For each of 8 selenium vacancies, the table gives gap between filled and empty levels and defect formation energy. The values come from calculations with PBEsol, carried out in ABINIT.

```
crystal,crystal structure,defect,gap between filled and empty levels (eV),defect formation energy (eV)
SrSe2,I4/mcm,"Se vacancy, cell of 23 atoms",0.44,0.9
Cd3Hg2Te3Se2,R3m,"Se vacancy (next to 1 Cd and 3 Hg), cell of 29 atoms",0.39,1.5
Hg2SeS,P-4m2,"Se vacancy, cell of 31 atoms",0.39,1.6
MgCd5Se3S3,Pm,"Se vacancy (next to 4 Cd), cell of 23 atoms",1.44,2.7
Zn3SeS2,I-4m2,"Se vacancy, −1.5% biaxial strain in the (001) plane, cell of 29 atoms",1.86,3.2
ZnCdSeS,P3m1,"Se vacancy, cell of 35 atoms",1.39,3.4
Zn2SeS,P3m1,"Se vacancy (site 2 of 3), cell of 35 atoms",1.49,3.4
HfSiSe,P4/nmm,"Se vacancy, −1% biaxial strain in the (001) plane, cell of 23 atoms",0.00,3.5
```

Across the table, the defect formation energy ranges from 0.9 eV for the Se vacancy in SrSe2 to 3.5 eV for the Se vacancy in HfSiSe. The data give no consistent trend of defect formation energy with gap between filled and empty levels. Averaged over the 3 crystals that contain zinc, the defect formation energy is 3.3 eV. Over the others it is 2.0 eV. Defect energies are for neutral defects, with atoms exchanged with the pure elements.